### The electronic permittivity, longitudinal speed of sound and effective hole mass of crystals of three elements

Calculations with PBEsol in the unnamed code provided the electronic permittivity, longitudinal speed of sound and effective hole mass of 9 crystals of three elements, which are listed in the table below.

| crystal | structure | electronic relative permittivity | longitudinal speed of sound (km/s) | hole mass (mₑ) |
|---|---|---|---|---|
| Si7GeC8 | P3m1 | 7.3 | 11.28 | 0.6 |
| ZnSiO3 | Imm2 | 4.1 | 7.91 | 1.0 |
| Al3AsP2 | P-4m2 | 8.7 | 7.02 | 0.3 |
| YNbO4 | C2/c | 4.9 | 6.59 | 1.8 |
| AlPO4 | I-4 | 2.2 | 4.74 | 4.2 |
| NaAgCl2 | P4/mmm | 4.0 | 3.79 | 0.6 |
| Mg3CdTe4 | Pm | 6.2 | 3.50 | 0.4 |
| K4Br3Cl | Im-3m | 2.9 | 3.27 | 1.0 |
| ZrIn2F6 | C2/m | 3.3 | 2.41 | 0.9 |

The electronic permittivity ranges from 2.2 for AlPO4 to 8.7 for Al3AsP2. The effective hole mass and the electronic permittivity tend to move in opposite directions: where the effective hole mass is larger, the electronic permittivity is mostly lower. One counterexample is YNbO4, whose effective hole mass of 1.8 mₑ is larger than that of ZrIn2F6 (0.9 mₑ). Its electronic permittivity of 4.9 is nevertheless higher than the 3.3 found for ZrIn2F6.